**Crystals that contain carbon compared by elastic constant C11, elastic constant C13 and maximum zone-centre phonon frequency without LO shift**

This section collects elastic constant C11, elastic constant C13 and maximum zone-centre phonon frequency without LO shift for 9 crystals that contain carbon. The values are results of PET-OMAD-S calculations carried out with UPET. Unlike the other columns, the mean atomic mass is taken from the formula and not from the calculations.

```json
[
  {"crystal": "ZrTa5C6 (P-3m1)", "mean atomic mass (u)": 89.00, "C11 (GPa)": 496, "C13 (GPa)": 211.9, "max. phonon at Γ, no LO shift (cm⁻¹)": 699.8},
  {"crystal": "ZrMo3C2N2 (P-3m1)", "mean atomic mass (u)": 53.89, "C11 (GPa)": 455, "C13 (GPa)": 209.9, "max. phonon at Γ, no LO shift (cm⁻¹)": 703.1},
  {"crystal": "Zr2NbC2N (P-3m1)", "mean atomic mass (u)": 52.23, "C11 (GPa)": 430, "C13 (GPa)": 156.8, "max. phonon at Γ, no LO shift (cm⁻¹)": 626.0},
  {"crystal": "Ti3GaC2 (P6_3/mmc)", "mean atomic mass (u)": 39.56, "C11 (GPa)": 323, "C13 (GPa)": 79.9, "max. phonon at Γ, no LO shift (cm⁻¹)": 665.5},
  {"crystal": "HfNbC (R3m)", "mean atomic mass (u)": 94.47, "C11 (GPa)": 265, "C13 (GPa)": 76.6, "max. phonon at Γ, no LO shift (cm⁻¹)": 597.7},
  {"crystal": "ZrSi3Ge3C (P3m1)", "mean atomic mass (u)": 50.67, "C11 (GPa)": 154, "C13 (GPa)": 59.3, "max. phonon at Γ, no LO shift (cm⁻¹)": 703.2},
  {"crystal": "Sc3C2Cl (P-3m1)", "mean atomic mass (u)": 32.39, "C11 (GPa)": 230, "C13 (GPa)": 43.9, "max. phonon at Γ, no LO shift (cm⁻¹)": 600.6},
  {"crystal": "Ge5C7 (P3m1)", "mean atomic mass (u)": 37.27, "C11 (GPa)": 302, "C13 (GPa)": 8.7, "max. phonon at Γ, no LO shift (cm⁻¹)": 1139.8},
  {"crystal": "LiCdC12 (P6/mmm)", "mean atomic mass (u)": 18.82, "C11 (GPa)": 645, "C13 (GPa)": -48.6, "max. phonon at Γ, no LO shift (cm⁻¹)": 1479.2}
]
```

Among these crystals, ZrTa5C6 has the highest elastic constant C13 (211.9 GPa), while LiCdC12 has the lowest (-48.6 GPa). The elastic constant C13 and the mean atomic mass tend to rise together: a higher elastic constant C13 usually comes with a higher mean atomic mass. An exception is found in ZrMo3C2N2 and HfNbC. The elastic constant C13 is 209.9 GPa for ZrMo3C2N2 and 76.6 GPa for HfNbC, so ZrMo3C2N2 has the higher elastic constant C13, while its mean atomic mass, 53.89 u, is lower than that of HfNbC, 94.47 u.